**Computed values of density of states near the Fermi level and Fermi velocity: crystals that contain gallium**

The table lists density of states near the Fermi level and Fermi velocity for 7 crystals that contain gallium, calculated with r2SCAN in the unnamed code. The crystal structures were relaxed beforehand with PBEsol. Mean atomic mass: obtained from the formula, not computed.

| crystal | structure | mean atomic mass (u) | DOS within 0.2 eV of the Fermi level (states/eV per atom) | mean Fermi velocity (×10⁵ m/s) |
|---|---|---|---|---|
| Mn3Ga | Fm-3m | 58.63 | 0.5 | 2.88 |
| GaInAsN | Pmm2 | 68.37 | 0.2 | 4.91 |
| MnGaCo2 | Heusler | 60.63 | 0.6 | 2.30 |
| GaCuO2 | R3m | 41.32 | 0.3 | 1.83 |
| GaSbAsN | Pmm2 | 70.10 | 0.2 | 5.83 |
| GaCuO2 | P3m1 | 41.32 | 0.3 | 1.54 |
| Ga3Au | Amm2 | 101.53 | 0.3 | 11.14 |

Across the table, the Fermi velocity ranges from 1.54 ×10⁵ m/s for GaCuO2 (P3m1) to 11.14 ×10⁵ m/s for Ga3Au. Crystals with a higher mean atomic mass tend to have a higher Fermi velocity. The tendency does not hold in every case. Compare MnGaCo2 and Mn3Ga: the former has the higher mean atomic mass (60.63 u against 58.63 u), but its Fermi velocity is lower (2.30 ×10⁵ m/s against 2.88 ×10⁵ m/s).